## Calculated band gap, density of states near the Fermi level and density for crystals that contain scandium

The table lists 12 crystals that contain scandium with their band gap, density of states near the Fermi level and density, calculated with PBEsol in Quantum ESPRESSO.

| crystal | structure | band gap (eV) | DOS within 0.2 eV of the Fermi level (states/eV per atom) | density (g/cm³) |
|---|---|---|---|---|
| KScNb2O6 | I-42m | 0.0 | 0.60 | 5.08 |
| ScVB2 | P2_1/m | 0.0 | 0.62 | 4.56 |
| La3Sc3Hg2C2 | P-4m2 | 0.0 | 0.78 | 7.34 |
| ScP2S4Br | P4/mmm | 0.0 | 0.28 | 2.85 |
| ScZrIr4 | F-43m | 0.0 | 0.68 | 15.24 |
| ScN | NiAs type | 0.0 | 0.09 | 4.38 |
| YSc2 | R-3m | 0.0 | 1.64 | 3.84 |
| ScSi | Cmcm | 0.0 | 0.52 | 3.44 |
| ScAlCdAg | F-43m | 0.0 | 0.38 | 6.65 |
| ScGe3B3 | R3m | 0.0 | 0.49 | 4.25 |
| Sc2InBiN4 | P4/mmm | 0.0 | 0.13 | 7.52 |
| ScAlAu2 | Heusler | 0.0 | 0.44 | 11.25 |

The highest density belongs to ScZrIr4, at 15.24 g/cm³. The lowest belongs to ScP2S4Br, at 2.85 g/cm³. Sorting the crystals by density of states near the Fermi level gives no clear pattern in their density.